**Crystals that contain phosphorus and their calculated volume per atom and density**

The volume per atom and density of the 16 crystals that contain phosphorus in the following table are calculated values, obtained with PBEsol+D3 as implemented in SIESTA. Unlike the other columns, the mean atomic mass is derived from the formula rather than calculated.

| crystal | volume per atom (Å³) | mean atomic mass (u) | density (g/cm³) |
|---|---|---|---|
| In6Sb2As3P (Pmm2) | 29.6 | 99.02 | 5.6 |
| In6SbAs3P2 (Cm) | 28.2 | 91.45 | 5.4 |
| GaInSbP (Pm) | 26.9 | 84.32 | 5.2 |
| In2AsP (P-4m2) | 26.6 | 83.88 | 5.2 |
| AlIn4BiP4 (Cm) | 26.3 | 81.91 | 5.2 |
| In3AsP2 (Cm) | 26.3 | 80.22 | 5.1 |
| In4AsP3 (P-43m) | 26.1 | 78.39 | 5.0 |
| AlIn4SbP4 (Cm) | 25.9 | 73.19 | 4.7 |
| P2Te3 (C2/m) | 25.0 | 88.95 | 5.9 |
| AlIn4AsP4 (Cm) | 24.8 | 68.51 | 4.6 |
| Ga2In2SbP3 (Amm2) | 24.8 | 72.97 | 4.9 |
| Al6SbAs2P3 (Cm) | 22.5 | 43.87 | 3.2 |
| MgGeP2 (I-42d) | 21.9 | 39.72 | 3.0 |
| AlGa3As2P2 (Amm2) | 21.5 | 55.99 | 4.3 |
| GaP (zinc blende) | 20.2 | 50.35 | 4.1 |
| Al2PN (Cm) | 14.7 | 24.74 | 2.8 |

In general, a higher density goes along with a higher mean atomic mass in this set. The tendency does not hold for every pair. P2Te3 has the higher density (5.9 g/cm³ against 5.6 g/cm³ for In6Sb2As3P), yet its mean atomic mass of 88.95 u is lower than that of In6Sb2As3P, at 99.02 u. Although its atoms are heavier, In6Sb2As3P is the less dense of the two because they take up more room, with a volume per atom of 29.6 Å³ against 25.0 Å³ for P2Te3. Density is the mean atomic mass divided by the volume per atom, so the larger volume accounts for the result. Of all the crystals in the table, P2Te3 shows the highest density (5.9 g/cm³) and Al2PN the lowest (2.8 g/cm³).